**Point defects in crystals that contain platinum, with calculated maximum atomic spin moment and density of states near the Fermi level**

Each row of the table is one of 12 point defects in crystals that contain platinum, and the columns give its maximum atomic spin moment and density of states near the Fermi level. The numbers were calculated in VASP 6.6.1 with PBEsol.

| crystal | crystal structure | defect | max. spin moment of an atom (μB) | DOS within 0.4 eV of the Fermi level (states/eV per atom) |
|---|---|---|---|---|
| Ni3Pt | Cmmm | 4.17% Cu | 0.747 | 1.494 |
| Ni3Pt4 | Cm | 8.33% Ag | 0.747 | 1.441 |
| VPt3 | Cu3Au type | Ti-doped, cell of 32 atoms | 1.433 | 0.987 |
| Co3Ni4Pt | P4/mmm | 6.25% Cu | 1.728 | 1.229 |
| CoCuPt | P3m1 | 25% Ag | 1.752 | 0.958 |
| MnCo6Pt | P4/mmm | 4.17% Zn | 2.277 | 1.454 |
| FeNi6Pt | P4/mmm | Pd-doped, cell of 32 atoms | 2.808 | 1.216 |
| Fe2Co2Ni7Pt | Pmm2 | 14.3% Cu | 2.822 | 1.027 |
| Cu3Pt | Cu3Au type | 11.1% Fe | 2.893 | 0.506 |
| Fe3Pd3Pt2 | P-4m2 | 12.5% Zn | 2.985 | 0.905 |
| FeNiPt2 | P4/mmm | 12.5% Co | 3.106 | 1.008 |
| Mn3Ni2PtSb3 | P3m1 | O interstitial, cell of 37 atoms | 3.695 | 0.339 |

As a rule, the density of states near the Fermi level is lower where the maximum atomic spin moment is larger. This is a tendency, not a strict law. MnCo6Pt with 4.17% Zn and Ti-doped VPt3 go against this tendency. MnCo6Pt with 4.17% Zn has the larger maximum atomic spin moment of the two (2.277 μB against 1.433 μB), yet its density of states near the Fermi level (1.454 states/eV per atom) is higher than that of Ti-doped VPt3 (0.987 states/eV per atom). Compare Fe2Co2Ni7Pt with 14.3% Cu with CoCuPt with 25% Ag as well: Fe2Co2Ni7Pt with 14.3% Cu has the larger maximum atomic spin moment of the two, 2.822 μB against 1.752 μB, and still its density of states near the Fermi level, 1.027 states/eV per atom, is higher than the 0.958 states/eV per atom found for CoCuPt with 25% Ag.